Results for crystals of space group P2_1/m: effective electron mass, mean nearest-neighbour distance and band gap

For 7 crystals of space group P2_1/m, the effective electron mass, mean nearest-neighbour distance and band gap were computed at the vdW-DF-cx level in SIESTA 5.4.2 and are listed here.

| crystal | electron mass (mₑ) | mean nearest-neighbour distance (Å) | band gap (eV) |
|---|---|---|---|
| Na5InSe4 | 0.2 | 2.78 | 1.5 |
| Ge2SeS | 0.2 | 2.53 | 0.9 |
| Bi4SeS5 | 0.3 | 2.75 | 0.9 |
| K2HBrO | 0.4 | 2.05 | 3.8 |
| Sb4SeS5 | 0.4 | 2.62 | 0.9 |
| ZnSnO2 | 0.5 | 2.05 | 1.3 |
| MoO3 | 0.9 | 1.78 | 1.6 |

As a tendency, a larger mean nearest-neighbour distance went with a smaller effective electron mass in this table. An exception to this was found in Bi4SeS5 compared with Ge2SeS: 2.75 Å against 2.53 Å for the mean nearest-neighbour distance, which is larger for Bi4SeS5, but 0.3 mₑ against 0.2 mₑ for the effective electron mass, which is larger for Bi4SeS5. At the top of the range for mean nearest-neighbour distance was Na5InSe4 with 2.78 Å. At the bottom was MoO3 with 1.78 Å.